## A table of band gaps for crystals that contain oxygen

Here we look at 11 crystals that contain oxygen. Their band gaps were calculated with PBEsol+D3(BJ), using GPAW 26.7.0, and are given in the table. Before these calculations, the crystal structures had been relaxed with r2SCAN. We did not need any calculation for the mean atomic mass, because it comes straight from the formula.

```
crystal    structure  band gap (eV)  mean atomic mass (u)
TlCuO         P4_322           0.41                    95
As2SeO2       I4/mmm           0.00                    52
SrO        rock salt           3.26                    52
GaPbBO4         Pnma           3.13                    50
NaAgO         P4/mmm           0.00                    49
Zn2CdO3           Cm           0.18                    49
Zn2CdCuO4       P3m1           0.00                    46
P2SeO2        I4/mmm           0.00                    35
Na2Zn2O3      P2_1/c           1.07                    32
MgZnO2           R3m           1.60                    30
NaO           P4/mmm           0.00                    19
```

We looked for a link between the band gap and the mean atomic mass, but in this table there is no clear one.